# Table of longitudinal speed of sound, elastic constant C13, Debye temperature and Poisson's ratio for crystals of three elements

This exercise uses 8 crystals of three elements. Their longitudinal speed of sound, elastic constant C13, Debye temperature and Poisson's ratio come from calculations with PET-OMat-S in UPET.

```
crystal	longitudinal speed of sound (km/s)	C13 (GPa)	elastic Debye temperature (K)	Poisson's ratio
K4BeSb2 (R-3m)	2.8	5	133.20	0.35
ScTlTe2 (R-3m)	3.1	21	188.30	0.23
YInAg (I4mm)	3.5	54	203.08	0.34
Ga2AsP (R-3m)	4.6	59	294.96	0.33
Si7Ge4C3 (R3m)	6.6	69	482.44	0.27
FeCoNi6 (P4/mmm)	5.8	136	484.29	0.27
Ta2NbC3 (P-62m)	6.3	146	501.58	0.28
Al4CuIr5 (P4/mmm)	5.2	154	400.81	0.28
```

Ta2NbC3 has the highest Debye temperature in the table, 501.58 K. The lowest Debye temperature belongs to K4BeSb2, with 133.20 K. The longitudinal speed of sound and the Debye temperature mostly rise together. A crystal with a higher longitudinal speed of sound usually has a higher Debye temperature. The trend fails for Si7Ge4C3 and FeCoNi6. Their longitudinal speed of sound values are 6.6 km/s and 5.8 km/s. Their Debye temperature values are 482.44 K and 484.29 K. The Debye temperature of Si7Ge4C3 is lower, although its longitudinal speed of sound is higher.